Table of shear modulus and mean nearest-neighbour distance for crystals that contain titanium

Here are calculated shear modulus and mean nearest-neighbour distance for 10 crystals that contain titanium. The calculations were done with MACE-MPA-0 in MACE.

```
crystal    structure  shear modulus (GPa)  mean nearest-neighbour distance (Å)
Hf5Ti3N8        C2/m               134.89                                 2.21
Ti3AlC2     P6_3/mmc               103.87                                 2.23
TiTa6SiC4      P-6m2               102.25                                 2.29
Ti3TaO8         P2/m                82.03                                 1.97
ZrTi5O6          P-6                54.26                                 2.03
Sr2ZrTiO6       Amm2                46.65                                 2.12
ScTiFe2O6         R3                44.65                                 1.98
CaTi2SnO6       Amm2                44.37                                 1.96
Ti4TeO7         Pmm2                26.88                                 1.97
Ti2SN2        Cmc2_1                17.20                                 1.98
```

Crystals with a larger mean nearest-neighbour distance mostly have a higher shear modulus as well, though not in every case. TiTa6SiC4 does not fit the trend. Compared with Hf5Ti3N8, its mean nearest-neighbour distance is larger (2.29 Å against 2.21 Å), while its shear modulus is lower (102.25 GPa against 134.89 GPa).

Sr2ZrTiO6 and Ti3TaO8 likewise do not fit. Of the two, Sr2ZrTiO6 has the larger mean nearest-neighbour distance, 2.12 Å as opposed to 1.97 Å, yet I get a shear modulus of 46.65 GPa for Sr2ZrTiO6, which is lower than the 82.03 GPa of Ti3TaO8. The 6 crystals that contain oxygen have a mean shear modulus of 49.81 GPa. The others average 89.55 GPa.